Values of minimum direct gaps for crystals of space group P3m1

Calculations with rSCAN, performed in GPAW 26.7.0, provide the minimum direct gaps of the 9 crystals of space group P3m1 shown below. Structural relaxation preceded the calculations and was carried out with PBE. The mean atomic mass is not a calculated result but follows directly from the chemical formula.

```
crystal     minimum direct gap (eV)  mean atomic mass (u)
MgCdSe2                       1.767                 73.66
Al3Ga2BN6                     3.343                 26.27
ScBN2                         2.432                 20.95
Si3GeC4                       3.015                 25.62
MgCdTe2                       1.705                 97.98
Cd8Te3Se4S                    0.376                101.88
Li2CuBr2Cl                    2.310                 45.45
MgCdO2                        1.198                 42.18
MgCdS2                        2.360                 50.21
```

- There is a general tendency for the minimum direct gap to be smaller when the mean atomic mass is higher.
- Compared with MgCdO2, MgCdSe2 has a higher mean atomic mass (73.66 u versus 42.18 u) but a larger minimum direct gap (1.767 eV versus 1.198 eV), contrary to the general pattern.
- A further exception is Al3Ga2BN6, whose mean atomic mass of 26.27 u is higher than the 20.95 u of ScBN2, yet whose minimum direct gap of 3.343 eV is larger than that of ScBN2 (2.432 eV).
- The largest minimum direct gap belongs to Al3Ga2BN6 (3.343 eV), the smallest to Cd8Te3Se4S (0.376 eV).
- Along MgCdO2 1.198 eV, MgCdS2 2.360 eV, MgCdSe2 1.767 eV, MgCdTe2 1.705 eV, where a single element is exchanged for the one below it in the periodic table, the minimum direct gap follows no uniform direction.
- Taken as a group, the 5 crystals that contain cadmium average 1.481 eV in minimum direct gap. The others average 2.775 eV.